### Computed values of band gaps for crystals of space group P-6m2

The following table contains calculated band gaps for 10 crystals of space group P-6m2. The calculations used LDA as implemented in GPAW. Structural relaxation preceded these calculations and was performed with PBEsol. The mean atomic mass is determined by the formula and requires no calculation.

```
crystal     band gap (eV)  mean atomic mass (u)
AlGaIn2O6            1.77                  42.2
Sn2SbI               0.00                 121.5
SnSiO4               2.61                  35.1
GaAu2Si2B            0.00                  88.4
AlGaIn2S6            0.22                  51.9
Sr2Ag2TeC            0.00                  88.4
AlGaIn2Se6           0.00                  80.0
HfSiO4               5.01                  45.1
Co6NiAg              0.00                  65.0
Sc3AlN4              0.88                  27.2
```

- Moving one element down its group gives the series AlGaIn2O6 1.77 eV, AlGaIn2S6 0.22 eV, AlGaIn2Se6 0.00 eV, along which the band gap falls throughout.
- Where the band gap is larger, the mean atomic mass is mostly lower.
- HfSiO4 and Sc3AlN4 are one exception. HfSiO4 has the larger band gap of the two, 5.01 eV compared with 0.88 eV, while its mean atomic mass, 45.1 u, is higher than that of Sc3AlN4, 27.2 u.
- For the 3 crystals that contain oxygen, the band gap averages 3.13 eV. The remaining crystals average 0.16 eV.